Crystals of space group P4/nmm: maximum atomic spin moment, density and volume per atom

The maximum atomic spin moment, density and volume per atom given here for 15 crystals of space group P4/nmm are computed values. They come from PBEsol calculations carried out with VASP 6.6.1. Unlike the other columns, the mean atomic mass is not computed. It is fixed by the composition.

| crystal | max. spin moment of an atom (μB) | mean atomic mass (u) | density (g/cm³) | volume per atom (Å³) |
|---|---|---|---|---|
| MnPtSb | 3.6 | 123.9 | 10.4 | 19.706 |
| BaMnPF | 1.3 | 60.6 | 5.5 | 18.432 |
| LiPrSO | 1.9 | 49.0 | 5.1 | 16.035 |
| KMnP | 2.6 | 41.7 | 2.7 | 25.879 |
| CoNiPt4 | 2.0 | 149.7 | 18.3 | 13.605 |
| PrSbTe | 1.9 | 130.1 | 7.6 | 28.295 |
| CeGa2Pd2 | 0.6 | 98.5 | 8.9 | 18.386 |
| AlFe2Co4Si | 2.7 | 50.3 | 7.6 | 10.921 |
| MnAu | 3.5 | 126.0 | 13.6 | 15.379 |
| MnZnAs | 2.9 | 65.1 | 6.6 | 16.398 |
| ErS2 | 2.6 | 77.1 | 6.9 | 18.569 |
| CeMnSbO | 2.2 | 83.2 | 7.8 | 17.716 |
| EuPd2Sn2 | 6.5 | 120.4 | 9.1 | 21.999 |
| NaNdSO | 2.9 | 53.8 | 4.9 | 18.191 |
| MnCdSb2 | 3.3 | 102.7 | 7.6 | 22.483 |

There is a tendency for mean atomic mass and density to move in the same direction. Crystals with a higher mean atomic mass mostly show a higher density. The trend does not hold for PrSbTe and CeGa2Pd2. PrSbTe has a higher mean atomic mass than CeGa2Pd2 (130.1 u and 98.5 u). Its density of 7.6 g/cm³ is still lower than the 8.9 g/cm³ of CeGa2Pd2. Density is mean atomic mass divided by volume per atom. The atoms of PrSbTe are heavier on average than those of CeGa2Pd2. The volume per atom, however, is 28.295 Å³ compared with 18.386 Å³. This is why PrSbTe has the lower density. Of all crystals listed, CoNiPt4 has the highest density (18.3 g/cm³). KMnP has the lowest density (2.7 g/cm³).